# Calculated values of bulk modulus, density, transverse speed of sound and minimum optical phonon frequency for crystals that contain gallium

Calculations with PET-OMat-S in UPET 0.3.1 were carried out for 12 crystals that contain gallium. The resulting bulk modulus, density, transverse speed of sound and minimum optical phonon frequency are summarized in the table.

```
crystal            bulk modulus (GPa)  density (g/cm³)  transverse speed of sound (km/s)  min. optical phonon at Γ (cm⁻¹)
Li2AlGaO4 (C2/m)               136.12             4.16                               4.4                           206.02
AlGa4AsP4 (Imm2)                73.46             3.92                               3.5                            68.06
Ga5AsN4 (R3m)                  123.80             5.83                               3.3                            57.76
Sc2AlGaN4 (Cm)                 198.04             4.83                               5.0                           108.93
YGa5N6 (Cm)                    147.21             5.65                               3.5                            94.27
Ga4InBi5 (R3m)                  34.76             6.80                               1.6                            17.69
Ga4SbAsP2 (R3m)                 58.63             4.69                               2.8                            42.01
YSc2GaN4 (P1)                  141.34             5.15                               4.4                           115.24
Ta4V6GaSi (P-3m1)              182.96            10.42                               2.6                            86.84
Ga2PbH2 (P-3m1)                 39.86             7.12                               1.2                           -64.33
GaIn2SbN2 (Imm2)                84.81             6.37                               2.3                            77.49
ScAl2GaN4 (I-4)                166.47             3.93                               4.5                           218.92
```

The transverse speed of sound is highest for Sc2AlGaN4 (5.0 km/s) and lowest for Ga2PbH2 (1.2 km/s). Crystals with a higher minimum optical phonon frequency tend to have a higher transverse speed of sound as well. Counter to the trend, Li2AlGaO4 shows a transverse speed of sound of 4.4 km/s, which is lower than the 5.0 km/s found for Sc2AlGaN4, even though Li2AlGaO4 has the higher minimum optical phonon frequency (206.02 cm⁻¹ against 108.93 cm⁻¹). A mean transverse speed of sound of 4.6 km/s is obtained for the 3 crystals that contain scandium, and one of 2.8 km/s for the rest. In the table, negative phonon frequencies denote imaginary frequencies, which indicate that the structure is not stable in this form.